**Table of elastic constants C12 for crystals that contain fluorine**

The elastic constants C12 listed here for 12 crystals that contain fluorine are calculated values (PET-OMat-S, UPET 0.3.1). The mean atomic mass is not a calculated result but follows from the formula.

<table>
<tr><th>crystal</th><th>structure</th><th>mean atomic mass (u)</th><th>C12 (GPa)</th></tr>
<tr><td>CrCdF4</td><td>I4/mcm</td><td>40</td><td>63</td></tr>
<tr><td>Li3CoF6</td><td>R-3</td><td>19</td><td>41</td></tr>
<tr><td>MnZnF4</td><td>I4_1/a</td><td>33</td><td>79</td></tr>
<tr><td>RbKCu2F6</td><td>Fm-3m</td><td>37</td><td>52</td></tr>
<tr><td>Mg2ScSe3F</td><td>P-6m2</td><td>50</td><td>66</td></tr>
<tr><td>CaMnI2F2</td><td>R-3m</td><td>64</td><td>5</td></tr>
<tr><td>Ag2F</td><td>CdI2 type</td><td>78</td><td>55</td></tr>
<tr><td>Ga2FeF9</td><td>P-3m1</td><td>31</td><td>58</td></tr>
<tr><td>Mn3ZnF8</td><td>P-42m</td><td>32</td><td>59</td></tr>
<tr><td>YF3</td><td>ReO3 type</td><td>36</td><td>12</td></tr>
<tr><td>K2CoAgF6</td><td>Fm-3m</td><td>36</td><td>32</td></tr>
<tr><td>CaMnF6</td><td>Fm-3m</td><td>26</td><td>12</td></tr>
</table>

No pattern connecting elastic constant C12 and mean atomic mass emerges from this table. No crystal in the table exceeds MnZnF4 in elastic constant C12 (79 GPa), and none falls below CaMnI2F2 (5 GPa).